## Data set of density and Young's modulus for crystals of space group Amm2

The table below contains 16 crystals of space group Amm2. For each of them it gives the density and Young's modulus, which were calculated with PBE using the unnamed plane-wave code.

```
crystal        density (g/cm³)  Young's modulus (GPa)
Ba2TiSnO6                 6.35                  189.1
ScNb2VB4                  6.02                  407.4
Ga3InSb4                  5.32                   62.0
GaInAs2                   5.23                   77.6
Mg2ZnCdO4                 4.33                   82.3
Al4AsP3                   2.66                  113.6
Ba2HfTiO6                 6.96                  204.6
TiPN3                     3.09                  167.6
Ga4SbAsP2                 4.70                   98.4
IrMoO5                    6.61                  212.7
MgZnGe4O10                5.05                  176.3
Na12CuAgAu2O8             3.66                   40.5
VW2N3                    13.00                  512.3
Mg3CdSeS3                 3.03                   48.9
MgZnCd2S4                 3.69                   42.0
V2W5N7                   13.42                  495.8
```

As a general tendency, the density is higher where the Young's modulus is higher. Not every pair follows the trend. TiPN3, whose Young's modulus is higher than that of Ga3InSb4 (167.6 GPa versus 62.0 GPa), has a density of 3.09 g/cm³, which is lower than the 5.32 g/cm³ found for Ga3InSb4. Another case is Al4AsP3, whose Young's modulus of 113.6 GPa is higher than the 42.0 GPa of MgZnCd2S4, while its density, 2.66 g/cm³, is lower than the 3.69 g/cm³ of MgZnCd2S4. The density ranges from 2.66 g/cm³ for Al4AsP3 to 13.42 g/cm³ for V2W5N7.